**Crystals that contain tantalum: minimum optical phonon frequency and mean nearest-neighbour distance**

Calculated minimum optical phonon frequency and mean nearest-neighbour distance for 15 crystals that contain tantalum follow. Method: LDA, program: SIESTA.

| crystal | structure | min. optical phonon at Γ (cm⁻¹) | mean nearest-neighbour distance (Å) |
|---|---|---|---|
| TaP | WC type | 350 | 2.5017 |
| TaNbN2 | Pmm2 | 213 | 2.1931 |
| TaV3C4 | P-6m2 | 157 | 1.9967 |
| LiTaO3 | R3c | 146 | 1.9287 |
| TaCo2Ru | P4/mmm | 143 | 2.5817 |
| TaSiC2 | R3m | 140 | 1.9469 |
| TaNbCo6 | P4/mmm | 140 | 2.5131 |
| TaCo2Rh | P4/mmm | 138 | 2.5761 |
| Ta2C | CdI2 type | 132 | 2.1664 |
| TaBO4 | I4_1/amd | 131 | 1.5537 |
| TaCuIr2 | P4/mmm | 108 | 2.6562 |
| TaNb3S8 | R3m | 95 | 2.4437 |
| TaWS4 | P-6m2 | 32 | 2.4183 |
| TaAsBr | P-6m2 | 14 | 2.6458 |
| Sr2TaBiO6 | P4/mmm | -232 | 2.2095 |

Within these crystals, minimum optical phonon frequency says little about mean nearest-neighbour distance. Of all entries, TaCuIr2 shows the largest mean nearest-neighbour distance (2.6562 Å) and TaBO4 the smallest (1.5537 Å). Phonon table: any negative frequency listed is an imaginary one and shows that this form of the structure is not stable.